## Table of maximum atomic spin moment, maximum shift of a host atom and maximum gap near the Fermi level for point defects in crystals that contain iodine

Calculated values of the maximum atomic spin moment, maximum shift of a host atom and maximum gap near the Fermi level follow for 6 point defects in crystals that contain iodine. The method is rev-vdW-DF2, and the program is VASP 6.6.1.

```
crystal   crystal structure                                                               defect  max. spin moment of an atom (μB)  max. shift of a host atom (Å)  max. gap near the Fermi level (eV)
Mg3ICl5                P31m                                    Cu interstitial, cell of 28 atoms                               0.3                            0.3                               1.483
SbSI                   Pnma                                   Sb-on-S antisite, cell of 24 atoms                               0.1                            0.2                               0.741
Ge3I4Br2              P-3m1                            I vacancy (site 2 of 2), cell of 35 atoms                               0.1                            0.3                               0.959
TaI2Cl2                Immm                                    Cu interstitial, cell of 31 atoms                               0.2                            0.2                               0.829
PbI2              CdI2 type  I vacancy, −3% biaxial strain in the (0001) plane, cell of 26 atoms                               0.1                            0.3                               0.971
BiSI                   Pnma                                         Bi vacancy, cell of 23 atoms                               0.2                            2.2                               0.684
```

Sorting by the maximum gap near the Fermi level does not give any clear pattern in the maximum atomic spin moment. Highest value of maximum gap near the Fermi level: the Cu interstitial in Mg3ICl5, 1.483 eV. Lowest value: the Bi vacancy in BiSI, 0.684 eV.